# Lattice parameter a and density of crystals of space group P6_3/mmc that contain tellurium

This page collects calculated lattice parameter a and density for 8 crystals of space group P6_3/mmc that contain tellurium. The calculations used r2SCAN in the unnamed code.

```
crystal,a (Å),density (g/cm³)
Na2Te,5.196,3.462
Cs2Te,6.399,4.451
RbBiTe2,4.586,5.821
RbAuTe2,4.248,6.661
GaInTe3,4.557,5.837
RbYTe2,4.512,4.743
RbGaTe2,4.205,5.203
NaLiTe2,4.832,4.122
```

Of all entries, RbAuTe2 has the highest density, 6.661 g/cm³. Na2Te has the lowest one, 3.462 g/cm³. On the whole, the lattice parameter a is smaller in crystals whose density is higher. The tendency does not hold for RbBiTe2 compared with RbYTe2. RbBiTe2 has the higher density, 5.821 g/cm³ against 4.743 g/cm³. Its lattice parameter a of 4.586 Å is still larger than the 4.512 Å of RbYTe2. GaInTe3 and RbGaTe2 are another exception. GaInTe3 has the higher density, with 5.837 g/cm³ against 5.203 g/cm³. Yet its lattice parameter a is larger, with 4.557 Å against 4.205 Å. 4 crystals in the table contain rubidium. Their mean density is 5.607 g/cm³, compared with 4.468 g/cm³ for the remaining ones.